The table lists the mean nearest-neighbour distance and surface energy of 9 films that contain lithium, calculated with PET-OMat-S+D3(BJ) in UPET 0.3.1.

```
crystal	crystal structure	film	mean nearest-neighbour distance (Å)	surface energy (J/m²)
LiAg3Cl4(100)	C2/m	19.1 Å	2.5948	0.5
BaLiBi(10-10)	P-62m	7.3 Å	3.1786	0.7
LiGdSe2(11-20)	R-3m	8.1 Å	2.6203	1.0
LiMgN(101)	P4_2/mmc	11.5 Å	2.0775	1.2
LiMgP(10-10)	P-62m	17.0 Å	2.4964	1.3
Li3Al2GaO6(010)	C2/m	8.5 Å	1.8907	2.4
LiPN2(110)	I-42d	8.1 Å	1.7057	2.4
Li2TiO3(010)	C2/c	8.6 Å	1.9058	2.5
LiTaO3(010)	Cmcm	15.1 Å	1.8956	2.9
```

The surface energy mostly runs against the mean nearest-neighbour distance. A crystal whose mean nearest-neighbour distance is larger usually has a lower surface energy. An exception appears with LiTaO3(010), whose mean nearest-neighbour distance of 1.8956 Å exceeds that of LiPN2(110) (1.7057 Å). Its surface energy, 2.9 J/m², is nevertheless higher than that of LiPN2(110), 2.4 J/m². The mean nearest-neighbour distance is largest for BaLiBi(10-10) and smallest for LiPN2(110), with values of 3.1786 Å and 1.7057 Å.